### Sheets that contain bismuth: layer spacing and band gap

We calculated the layer spacing and band gap of 7 sheets that contain bismuth with vdW-DF-cx in SIESTA, and the results are listed below.

```
crystal	form	layer spacing (Å)	band gap (eV)
MnBi2Te4	2 layers	13.7188	0.714
GeBi2Te4	2 layers	13.8646	0.677
BiSbBr6	2 layers	6.4480	2.452
SnBiSbTe4	2 layers	13.9174	0.479
Bi2TeSe2	turned 180°, Se over Se	10.9772	0.961
In2BiSb	4 layers	4.9730	0.000
YBi2SbS6	2 layers	9.1223	0.796
```

Looking down the band gap column, the largest value belongs to BiSbBr6 (2.452 eV) and the smallest to In2BiSb (0.000 eV). The band gap does not follow the layer spacing in any obvious way across this set of crystals.